Calculated effective hole mass and formation energy across crystals of space group Cm

This table gives the effective hole mass and formation energy of 8 crystals of space group Cm. Every value was computed with LDA using VASP 6.6.1.

```
crystal,hole mass (mₑ),formation energy (eV/atom)
Sc2GaPO7,2.6,-3.1595
Mg6Te3SeS2,0.8,-1.1082
Al2Ga3As2P3,0.2,-0.4330
Al3Ga4As7,0.1,-0.3780
TiZnTeO6,1.5,-2.0286
Ge5Te4S,0.1,-0.1252
TaVSb2O10,2.1,-2.2115
Na4SiGeO6,3.4,-2.3552
```

Ge5Te4S has the highest formation energy in the table, at -0.1252 eV/atom, and Sc2GaPO7 the lowest, at -3.1595 eV/atom. Across the table, formation energy mostly falls as effective hole mass increases, so a larger effective hole mass tends to mean a lower formation energy.

Na4SiGeO6 and Sc2GaPO7 run against this tendency: Na4SiGeO6 has the larger effective hole mass of the two (3.4 mₑ against 2.6 mₑ), yet its formation energy is higher (-2.3552 eV/atom against -3.1595 eV/atom). Mean formation energy: -2.4387 eV/atom for the 4 crystals that contain oxygen, -0.5111 eV/atom for the others.